Calculated net spin moment per atom and density of crystals of three elements

Calculations with r2SCAN, carried out in the unnamed code, provided the net spin moment per atom and density of the 6 crystals of three elements given in the table.

| crystal | structure | net moment per atom (μB) | density (g/cm³) |
|---|---|---|---|
| GdGa3O6 | R3 | 0.7 | 7.168 |
| Fe2Ni2N | P4/mmm | 1.4 | 7.662 |
| MnCu2N2 | P-3m1 | 0.6 | 7.239 |
| GdPtBi | half-Heusler | 2.3 | 12.152 |
| TaCrO4 | I4_1md | 0.5 | 7.564 |
| NiAsO4 | I4_1md | 0.2 | 5.912 |

Where the density is higher, the net spin moment per atom is mostly larger too. An exception to this trend is TaCrO4: its density is higher than that of GdGa3O6 (7.564 g/cm³ vs 7.168 g/cm³), yet its net spin moment per atom is smaller (0.5 μB vs 0.7 μB).

For Fe2Ni2N and TaCrO4, nearly identical densities (7.662 g/cm³ vs 7.564 g/cm³) are accompanied by distinctly different net spin moments per atom (1.4 μB vs 0.5 μB). The density is highest for GdPtBi (12.152 g/cm³) and lowest for NiAsO4 (5.912 g/cm³). Averaged over the 3 crystals that contain oxygen, the density is 6.881 g/cm³. For the other crystals, the average is 9.018 g/cm³.